Comparing lattice parameter a and maximum zone-centre phonon frequency without LO shift across crystals of space group I4/m

This table lists the lattice parameter a and maximum zone-centre phonon frequency without LO shift of 8 crystals of space group I4/m. The values were calculated with PBE in the unnamed code.

```
crystal,a (Å),"max. phonon at Γ, no LO shift (cm⁻¹)"
B2Te5,7.9813,619.3
Ba2CaTeO6,5.9958,694.8
ZrTiPb2O6,5.7256,760.6
Sr2TiRuO6,5.5659,763.0
Sr2ZrRuO6,5.6974,769.5
Sr2HfRuO6,5.6855,782.2
Ca2ZrTiO6,5.5526,798.7
Sr2MgWO6,5.6202,811.2
```

The maximum zone-centre phonon frequency without LO shift ranges from 619.3 cm⁻¹ for B2Te5 to 811.2 cm⁻¹ for Sr2MgWO6. The lattice parameter a and the maximum zone-centre phonon frequency without LO shift seem to move in opposite directions. There may be exceptions to this. The trend does not hold for Sr2HfRuO6 and Sr2TiRuO6. Sr2HfRuO6 has a lattice parameter a of 5.6855 Å, while Sr2TiRuO6 has 5.5659 Å. However, Sr2HfRuO6 has a maximum zone-centre phonon frequency without LO shift of 782.2 cm⁻¹, which is higher than the 763.0 cm⁻¹ of Sr2TiRuO6. The series Sr2TiRuO6 763.0 cm⁻¹, Sr2ZrRuO6 769.5 cm⁻¹, Sr2HfRuO6 782.2 cm⁻¹ follows one group of the periodic table downward. The maximum zone-centre phonon frequency without LO shift becomes larger at every step.